We ran LDA calculations in CP2K 2026.2 for 16 crystals that contain zirconium, and the table gives their transverse speed of sound and Poisson's ratio.

| crystal | structure | transverse speed of sound (km/s) | Poisson's ratio |
|---|---|---|---|
| ZrSi | rock salt | 3.161 | 0.32 |
| ZrTiCo2P2 | P-4m2 | 4.027 | 0.28 |
| ZrTiAl6 | I4mm | 4.827 | 0.18 |
| ZrCoAs | half-Heusler | 3.421 | 0.28 |
| ZrSi | Pnma | 4.201 | 0.23 |
| ZrSiS | P4/nmm | 4.492 | 0.22 |
| ZrMoN2 | P-6m2 | 4.109 | 0.31 |
| ZrTiCo2Bi2 | P-4m2 | 2.443 | 0.31 |
| ZrC | rock salt | 5.105 | 0.21 |
| ZrNi3 | Cu3Au type | 2.921 | 0.34 |
| ZrS | rock salt | 3.410 | 0.31 |
| ZrGeO4 | Cmmm | 4.376 | 0.29 |
| ZrN | rock salt | 4.781 | 0.25 |
| ZrSe2 | P2_1/c | 2.214 | 0.26 |
| ZrSnO4 | P2_1/c | 3.831 | 0.31 |
| ZrZn3 | Cu3Au type | 2.688 | 0.30 |

Crystals with a higher transverse speed of sound mostly have a lower Poisson's ratio. Compare ZrMoN2 with ZrSe2. With 4.109 km/s, ZrMoN2 has a higher transverse speed of sound than ZrSe2 (2.214 km/s), and still its Poisson's ratio of 0.31 is higher than that of ZrSe2, which is 0.26.